## Crystals of space group P4/mmm that contain hydrogen: elastic constant C12, density and elastic constant C13

The calculations used PBE as implemented in SIESTA 5.4.2. They were carried out for 6 crystals of space group P4/mmm that contain hydrogen. The table gives the resulting elastic constant C12, density and elastic constant C13. The mean atomic mass was taken from the formula. The calculations do not affect it.

| crystal | C12 (GPa) | mean atomic mass (u) | density (g/cm³) | C13 (GPa) |
|---|---|---|---|---|
| Mg2AsH | 46 | 31.1 | 3.063 | 15 |
| CaMgH4 | 38 | 11.4 | 1.721 | 13 |
| KNaH2 | 8 | 16.0 | 1.392 | 9 |
| Ca2AsH | 34 | 39.0 | 2.899 | 9 |
| ScH2F | 4 | 16.5 | 1.784 | 8 |
| LaH2F | 5 | 40.0 | 2.667 | 7 |

In most pairs of crystals, the one with the higher elastic constant C12 also has the higher elastic constant C13. LaH2F does not fit this pattern when set beside ScH2F. Its elastic constant C12 is higher, 5 GPa against 4 GPa. Its elastic constant C13 is lower, 7 GPa against 8 GPa.